### Calculated maximum atomic spin moment and lattice parameter a for a set of crystals of space group P-6m2 that contain sulfur

Using PBE+D3(BJ) within GPAW 26.7.0, we calculated the maximum atomic spin moment and lattice parameter a of 8 crystals of space group P-6m2 that contain sulfur. The results are collected in the table.

```
crystal     max. spin moment of an atom (μB)  a (Å)
NbReS4                                 0.205   3.25
V2ReWS8                                0.474   3.15
V3WSe4S4                               0.777   3.21
VWTe2S2                                0.645   3.26
VMo3S8                                 0.718   3.15
NbVSe2S2                               0.729   3.29
VReSe2S2                               0.678   3.17
ReMo3Se4S4                             0.410   3.23
```

The present results reveal no clear association between lattice parameter a and maximum atomic spin moment.